Using VASP at the r2SCAN level, I obtained the Fermi velocity and mean nearest-neighbour distance of 14 crystals of space group F-43m, as listed below.

<table>
<tr><th>crystal</th><th>mean Fermi velocity (×10⁵ m/s)</th><th>mean nearest-neighbour distance (Å)</th></tr>
<tr><td>Na2AuSn</td><td>7.6</td><td>3.02</td></tr>
<tr><td>LiCdAuSn</td><td>10.9</td><td>2.92</td></tr>
<tr><td>Mg2AuGe</td><td>8.4</td><td>2.88</td></tr>
<tr><td>Ag2AuGe</td><td>10.2</td><td>2.84</td></tr>
<tr><td>NiAg2Sn</td><td>8.3</td><td>2.78</td></tr>
<tr><td>TaReW2</td><td>5.0</td><td>2.75</td></tr>
<tr><td>Cu2AuSn</td><td>12.0</td><td>2.75</td></tr>
<tr><td>MnNiRhPb</td><td>3.9</td><td>2.72</td></tr>
<tr><td>TaAlCuPt</td><td>4.8</td><td>2.69</td></tr>
<tr><td>Li2AuGe</td><td>10.1</td><td>2.67</td></tr>
<tr><td>AlNiAgRu</td><td>3.0</td><td>2.61</td></tr>
<tr><td>AlCu2Ag</td><td>13.0</td><td>2.61</td></tr>
<tr><td>Li2GaPt</td><td>9.1</td><td>2.60</td></tr>
<tr><td>AlNiCuAg</td><td>8.5</td><td>2.58</td></tr>
</table>

I find the highest Fermi velocity for AlCu2Ag (13.0 ×10⁵ m/s) and the lowest for AlNiAgRu (3.0 ×10⁵ m/s). Sorting the crystals by Fermi velocity does not bring their mean nearest-neighbour distance into any recognisable order. Split into two groups, the table gives a mean Fermi velocity of 5.9 ×10⁵ m/s for the 4 crystals that contain nickel and 9.1 ×10⁵ m/s for all others.